A comparison of elastic constant C12, elastic constant C33 and elastic constant C13 for crystals of three elements

Using SG4 in VASP, the elastic constant C12, elastic constant C33 and elastic constant C13 were calculated for 9 crystals of three elements, and these values make up the table below.

```
crystal	C12 (GPa)	C33 (GPa)	C13 (GPa)
HfCdN2 (I4_1/amd)	169.51	207.10	137.5
Al2CoRu (P4/mmm)	132.40	343.05	143.2
MgGeN2 (I-42d)	102.68	174.52	139.3
Ga2In5N7 (R3m)	101.18	282.04	88.0
Ca2MgO3 (P-3m1)	78.34	249.61	66.3
ScCuSe2 (I-42d)	58.04	78.38	63.3
Sc2GaAg (P4/mmm)	30.11	116.59	75.8
Sc2ZnGa (P4/mmm)	9.29	113.50	70.7
Sc2AlGa (P4/mmm)	0.19	97.85	73.5
```

There is a tendency in the table for a higher elastic constant C12 to go together with a higher elastic constant C33, even if not every crystal fits it. An example that breaks the trend is HfCdN2, whose elastic constant C12 of 169.51 GPa is higher than the 101.18 GPa of Ga2In5N7, but whose elastic constant C33 of 207.10 GPa is lower than the 282.04 GPa of Ga2In5N7. Taking only the 4 crystals that contain scandium, the mean elastic constant C33 is 101.58 GPa, while for the remaining crystals it is 251.26 GPa.